### Point defects in crystals that contain antimony: outward shift of the neighbours, defect formation energy, maximum shift of a host atom and maximum gap near the Fermi level

For 12 point defects in crystals that contain antimony, the table gives the outward shift of the neighbours, defect formation energy, maximum shift of a host atom and maximum gap near the Fermi level obtained from PBEsol calculations in VASP.

| crystal | crystal structure | defect | mean outward shift of neighbours (Å) | defect formation energy (eV) | max. shift of a host atom (Å) | max. gap near the Fermi level (eV) |
|---|---|---|---|---|---|---|
| Cs2SbCl6 | I4_1/amd | Cs vacancy, cell of 35 atoms | 0.06 | 3.976 | 0.1 | 2.90 |
| Ba2BiSbCl2O4 | Amm2 | Cl vacancy (4-fold site), cell of 29 atoms | 0.01 | 4.020 | 0.1 | 2.09 |
| Sb2Te2Se | – | Te-on-Se antisite, sheet, cell of 35 atoms | 0.04 | 0.200 | 0.1 | 0.77 |
| Al2SbAs | P-4m2 | Sb-on-As antisite, cell of 32 atoms | 0.15 | 0.569 | 0.2 | 0.69 |
| NaSbTeSe | R3m | Sb-on-Na antisite, cell of 28 atoms | -0.13 | 2.258 | 0.2 | 0.68 |
| Na2LiSbO4 | P-6m2 | O vacancy (next to 1 Sb), −1% biaxial strain in the (0001) plane, cell of 31 atoms | 0.00 | 1.258 | 0.2 | 0.63 |
| ScPtSb | half-Heusler | Sc-on-Sb antisite, cell of 24 atoms | -0.06 | 1.829 | 0.1 | 0.60 |
| BiSbSe3 | – | Se vacancy (next to 3 Bi and 3 Sb), sheet, cell of 34 atoms | -0.11 | 1.820 | 0.1 | 0.44 |
| BiSb3Te3Se3 | – | Se-on-Sb antisite (next to 3 Se and 3 Te), sheet, cell of 20 atoms | 0.05 | 1.187 | 0.8 | 0.34 |
| Sb4Te3Se3 | – | Te vacancy (site 1 of 3), sheet, cell of 19 atoms | -0.09 | 1.318 | 0.3 | 0.32 |
| Al5SbAs2P2 | Imm2 | Sb-on-Al antisite (next to 4 As), cell of 30 atoms | 0.27 | 2.499 | 0.3 | 0.28 |
| Sb4AsTe4Br | – | Te vacancy (site 1 of 4), sheet, cell of 19 atoms | -0.24 | 1.262 | 0.6 | 0.23 |

Among these crystals, the Cs vacancy in Cs2SbCl6 has the largest maximum gap near the Fermi level, at 2.90 eV, while the Te vacancy in Sb4AsTe4Br has the smallest, at 0.23 eV. In general, a larger maximum shift of a host atom goes with a smaller maximum gap near the Fermi level in this table. The tendency does not hold for the Sb-on-As antisite in Al2SbAs and the Se vacancy in BiSbSe3. Of the two, the Sb-on-As antisite in Al2SbAs has the larger maximum shift of a host atom (0.2 Å against 0.1 Å), while its maximum gap near the Fermi level is larger: 0.69 eV against 0.44 eV.

Defect energies here refer to neutral defects, with atoms exchanged with the pure elements.